Calculated quantities: formation energy, volume per atom and maximum zone-centre phonon frequency without LO shift. Set: 12 crystals that contain sulfur. Method: SevenNet-l3i5. Program: SevenNet.

```
crystal          formation energy (eV/atom)  volume per atom (Å³)  max. phonon at Γ, no LO shift (cm⁻¹)
Sc4S3O3 (P2/m)                        -2.42                  15.8                                475.33
YNbS2O2 (P-4m2)                       -1.56                  16.7                                390.16
Li2TaNbS6 (R-3)                       -0.94                  19.1                                429.19
LiGaTeS (P3m1)                        -0.61                  21.1                                306.81
Zr3HfS8 (Amm2)                        -1.33                  21.2                                358.66
Na4CaCS (P-6m2)                       -0.03                  21.6                                310.10
YTaS4 (C2/c)                          -1.34                  22.0                                413.08
LiGaS2 (P3m1)                         -0.72                  22.1                                453.10
Zn3CdS4 (Amm2)                        -0.71                  22.7                                314.71
Hg3Te2S (P-3m1)                        0.01                  26.5                                152.28
SnPbSeS (R3m)                         -0.48                  27.4                                188.04
Pb7SeS6 (R3m)                         -0.40                  36.6                                225.36
```

In general, where the volume per atom is larger, the formation energy is higher too. The tendency does not hold for YTaS4 compared with LiGaTeS. Although the volume per atom of YTaS4 is larger (22.0 Å³ against 21.1 Å³), its formation energy, -1.34 eV/atom, is lower than the -0.61 eV/atom of LiGaTeS.